Calculated values of electron affinity, ionisation energy and band gap for 14 single layers follow. Method: vdW-DF-cx. Program: Quantum ESPRESSO. Structures had been relaxed with PBE before these calculations.

```
crystal    electron affinity (eV)  ionisation energy (eV)  band gap (eV)
HfSe2                       5.045                   5.696            0.7
HfSeS                       5.230                   5.923            0.7
BiSbTe2Se                   4.609                   5.316            0.7
GeTe                        3.515                   4.383            0.9
Ge4Te3Se                    3.518                   4.440            0.9
Hf2SeS3                     5.200                   6.151            1.0
ScSbTe2Se                   4.356                   5.321            1.0
Ge2TeSe                     3.509                   4.497            1.0
Ge4TeSe3                    3.507                   4.542            1.0
GeSe                        3.524                   4.691            1.2
Y2Te3                       4.712                   5.914            1.2
HfS2                        5.191                   6.507            1.3
Y2Se3                       4.673                   6.760            2.1
Y2S3                        4.663                   7.215            2.6
```

Electron affinity and ionisation energy tend to rise together: a larger electron affinity mostly means a higher ionisation energy. Against this, HfSeS has a larger electron affinity than Y2S3 (5.230 eV against 4.663 eV) but a lower ionisation energy (5.923 eV against 7.215 eV). With almost equal electron affinity, 4.609 eV for BiSbTe2Se and 4.663 eV for Y2S3, the two differ clearly in ionisation energy: 5.316 eV against 7.215 eV. Of the crystals, 5 contain germanium. Their mean ionisation energy is 4.511 eV, against 6.089 eV for the rest.